The table lists Fermi velocity, maximum zone-centre phonon frequency without LO shift and Debye temperature for 11 crystals of space group Cmcm. All values were calculated with PBEsol in VASP 6.6.1.

```
crystal  mean Fermi velocity (×10⁵ m/s)  max. phonon at Γ, no LO shift (cm⁻¹)  elastic Debye temperature (K)
CrB                                 3.4                                 841.4                          990.7
TiSi                                3.4                                 462.7                          639.6
HfSi                                5.4                                 419.8                          400.5
ZrSi                                4.9                                 405.8                          526.0
SrSi                                3.8                                 353.1                          334.1
YSi                                 4.3                                 350.2                          458.0
AlSb                                8.5                                 254.2                          275.9
LaPt                                5.5                                 131.1                          169.9
LaPd                                5.0                                 125.2                          177.7
SrPb                                4.5                                 117.6                          162.9
BaPb                                3.8                                 103.2                          136.2
```

Crystals with a higher maximum zone-centre phonon frequency without LO shift mostly have a higher Debye temperature as well. The rule has exceptions. One exception is HfSi. Its maximum zone-centre phonon frequency without LO shift of 419.8 cm⁻¹ exceeds the 405.8 cm⁻¹ of ZrSi. Its Debye temperature, 400.5 K, is nevertheless lower than the 526.0 K of ZrSi.